Table of maximum shift of a host atom and outward shift of the neighbours for point defects in crystals that contain phosphorus

For 9 point defects in crystals that contain phosphorus, the maximum shift of a host atom and outward shift of the neighbours were calculated with PET-OMat-S in UPET and collected in the table below.

| crystal | crystal structure | defect | max. shift of a host atom (Å) | mean outward shift of neighbours (Å) |
|---|---|---|---|---|
| Al2AsP | R3m | P-on-Al antisite (next to 3 As and 1 P), cell of 28 atoms | 0.069 | 0.047 |
| Al5As4P | R3m | P-on-As antisite (site 3 of 4), cell of 40 atoms | 0.076 | -0.061 |
| Al3AsP2 | P3m1 | Al vacancy (next to 3 As and 1 P), cell of 23 atoms | 0.175 | -0.035 |
| GaIn3As3P | Pmm2 | P-on-In antisite (next to 4 As), cell of 32 atoms | 0.217 | -0.151 |
| AlInAsP | R3m | Al-on-P antisite (next to 1 Al and 3 In), cell of 32 atoms | 0.224 | 0.114 |
| Al3As2P | I-4m2 | As vacancy, cell of 53 atoms | 0.225 | -0.117 |
| CdP2 | Pna2_1 | Cd vacancy, cell of 23 atoms | 0.227 | -0.159 |
| AlGa2AsP2 | P3m1 | P vacancy (next to 1 Al and 3 Ga), cell of 23 atoms | 0.433 | -0.147 |
| Al5GaAs3P2N | Cm | As vacancy (site 1 of 3), cell of 35 atoms | 0.518 | -0.258 |

The outward shift of the neighbours ranged from -0.258 Å for the As vacancy in Al5GaAs3P2N to 0.114 Å for the Al-on-P antisite in AlInAsP. The crystals with the larger outward shift of the neighbours generally had the smaller maximum shift of a host atom.

The tendency did not hold for the Al-on-P antisite in AlInAsP and the P-on-As antisite in Al5As4P. With a larger outward shift of the neighbours (0.114 Å against -0.061 Å), the Al-on-P antisite in AlInAsP nevertheless had the larger maximum shift of a host atom of the two (0.224 Å against 0.076 Å). A mean outward shift of the neighbours of -0.185 Å was found for the 3 crystals that contain gallium, compared with -0.035 Å for the remainder.